### Change in volume per atom, distance to the site's neighbours and density of states near the Fermi level of point defects in crystals that contain carbon

This table holds calculated change in volume per atom, distance to the site's neighbours and density of states near the Fermi level of 19 point defects in crystals that contain carbon. Method: PBEsol, program: Quantum ESPRESSO 7.5.

| crystal | crystal structure | defect | change in volume (%) | mean distance to neighbours (Å) | DOS within 0.4 eV of the Fermi level (states/eV per atom) |
|---|---|---|---|---|---|
| Zr4CN3 | Pm-3m | 25% Pb | 7.565 | 2.3468 | 0.318 |
| HfTiCN | Pm | 25% Cl | 5.360 | 2.3916 | 0.374 |
| V2AlC | P6_3/mmc | 25% Cl | 4.593 | 2.4925 | 0.661 |
| ZrTiCN | R3m | Ge-doped, cell of 32 atoms | 3.563 | 2.4230 | 0.349 |
| Hf3Al2WC2 | P3m1 | 12.5% Si | 3.470 | 2.4112 | 0.337 |
| Hf2TiCN2 | P3m1 | Cl-doped, cell of 24 atoms | 3.268 | 2.4292 | 0.329 |
| TaSi4C5 | P3m1 | As-doped, cell of 40 atoms | 2.783 | 2.3096 | 0.164 |
| NbW2CN2 | Amm2 | 25% O | 1.148 | 2.2391 | 0.399 |
| ZrHf3CN3 | R3m | B-doped, cell of 32 atoms | 0.727 | 2.2891 | 0.270 |
| Zr2NbCN2 | Imm2 | 25% O | 0.693 | 2.3627 | 0.386 |
| Zr2Hf2C3N | R-3m | B-doped, cell of 32 atoms | 0.598 | 2.3326 | 0.161 |
| NbC | rock salt | B-doped, cell of 32 atoms | 0.524 | 2.2496 | 0.365 |
| Cr2Mo2CN3 | P3m1 | 25% W | 0.382 | 2.1415 | 0.515 |
| ZrNb5CN5 | P3m1 | 5% O | 0.045 | 2.2675 | 0.271 |
| Ta2W3C2N3 | P3m1 | 16.7% H | −0.332 | 2.1406 | 0.207 |
| Nb2C | CdI2 type | Ti-doped, cell of 27 atoms | −0.496 | 2.1522 | 0.539 |
| HfTaC2 | R-3m | Ti-doped, cell of 28 atoms | −1.202 | 2.2388 | 0.273 |
| TaNbC | P3m1 | 11.1% V | −1.203 | 2.0899 | 0.396 |
| ScZr2CN2 | P3m1 | 12.5% Nb | −1.274 | 2.2536 | 0.227 |

- V2AlC with 25% Cl has the largest distance to the site's neighbours in the table, 2.4925 Å, and TaNbC with 11.1% V the smallest, 2.0899 Å.
- Where the change in volume per atom is larger, the distance to the site's neighbours is usually larger too.
- An exception: Zr4CN3 with 25% Pb has a larger change in volume per atom than Cl-doped Hf2TiCN2 (7.565 % against 3.268 %), while its distance to the site's neighbours is smaller (2.3468 Å against 2.4292 Å).
- The 3 crystals that contain titanium have a mean distance to the site's neighbours of 2.4146 Å, the others one of 2.2698 Å.